## Calculated minimum direct gap, ionisation energy and electron affinity of films that contain beryllium

The table below lists the calculated minimum direct gap, ionisation energy and electron affinity of 6 films that contain beryllium. All values were obtained with WC in GPAW. All structures had previously been relaxed with r2SCAN, a different method from the one used for the properties.

| crystal | crystal structure | film | minimum direct gap (eV) | ionisation energy (eV) | electron affinity (eV) |
|---|---|---|---|---|---|
| CaBe2As2(11-20) | P-3m1 | 7.7 Å | 1.9 | 4.1 | 2.62 |
| BeSiAs2(110) | I-42d | 3.8 Å | 1.4 | 5.6 | 4.36 |
| MgBeHgS3(11-20) | P3m1 | 5.8 Å | 2.1 | 5.9 | 3.78 |
| Zn2BeSeS2(11-20) | P3m1 | 3.7 Å | 3.5 | 6.3 | 2.78 |
| BeS(110) | zinc blende | 20.7 Å | 4.3 | 6.4 | 2.27 |
| BeO(001) | P4_2/mnm | 8.1 Å | 6.0 | 6.8 | 0.77 |

There is a broad tendency for the minimum direct gap to be larger in crystals whose ionisation energy is higher. The trend does not hold for BeSiAs2(110) and CaBe2As2(11-20). Although the ionisation energy of BeSiAs2(110), 5.6 eV, is higher than that of CaBe2As2(11-20), 4.1 eV, its minimum direct gap is smaller, at 1.4 eV against 1.9 eV. Among these crystals, BeO(001) has the largest minimum direct gap at 6.0 eV, while BeSiAs2(110) has the smallest at 1.4 eV.